**Crystals that contain hafnium: calculated densities of states near the Fermi level**

Table 1 gives calculated values of densities of states near the Fermi level for 13 crystals that contain hafnium. The calculations used vdW-DF-cx and were run in SIESTA. The mean atomic mass is not a calculated result. It follows directly from the chemical formula.

| crystal | structure | DOS within 0.2 eV of the Fermi level (states/eV per atom) | mean atomic mass (u) |
|---|---|---|---|
| HfBe5 | P6/mmm | 0.23 | 37.3 |
| HfCoNiSi2 | I-4m2 | 0.75 | 70.5 |
| ZrHfN2 | C2/m | 0.26 | 74.4 |
| HfMoN2 | P-6m2 | 0.63 | 75.6 |
| HfWSi4 | Amm2 | 0.45 | 79.1 |
| HfMoTe2S2 | P-6m2 | 0.55 | 99.0 |
| HfAl | WC type | 1.09 | 102.7 |
| HfZn2 | cubic Laves | 1.15 | 103.1 |
| ZrHfTe3Se3 | Pm | 0.24 | 111.2 |
| Hf2N | Pnnm | 0.47 | 123.7 |
| Hf2Ni | I4/mcm | 1.03 | 138.6 |
| HfRu | CsCl type | 0.23 | 139.8 |
| HfOs | CsCl type | 0.15 | 184.4 |

Of the crystals listed, HfZn2 has the highest density of states near the Fermi level, at 1.15 states/eV per atom. The lowest density of states near the Fermi level belongs to HfOs, at 0.15 states/eV per atom. Knowing the density of states near the Fermi level of a crystal in this table says little about its mean atomic mass.